**Distance to the site's neighbours and maximum gap near the Fermi level of point defects in crystals that contain aluminium**

The table lists the distance to the site's neighbours and maximum gap near the Fermi level of 6 point defects in crystals that contain aluminium. All values were calculated with PBEsol in GPAW 26.7.0.

```
crystal	crystal structure	defect	mean distance to neighbours (Å)	max. gap near the Fermi level (eV)
MgAl2H8	–	Pb-doped, sheet, cell of 44 atoms	1.8999	2.95
AlGaInAs3	Pm	Zn-doped, cell of 24 atoms	2.4489	0.38
AlAs	wurtzite	12.5% Ge	2.5238	0.27
Al5AsP4	I-4m2	Sb-doped, cell of 30 atoms	2.5912	1.27
AlIn2AsP2	I-4m2	S-doped, cell of 30 atoms	2.6026	0.88
AlGaTe2	–	12.5% Pb, sheet	2.9789	0.69
```

The maximum gap near the Fermi level and the distance to the site's neighbours showed no clear relation in this table. The largest maximum gap near the Fermi level in the table belonged to Pb-doped MgAl2H8 (2.95 eV), the smallest to AlAs with 12.5% Ge (0.27 eV).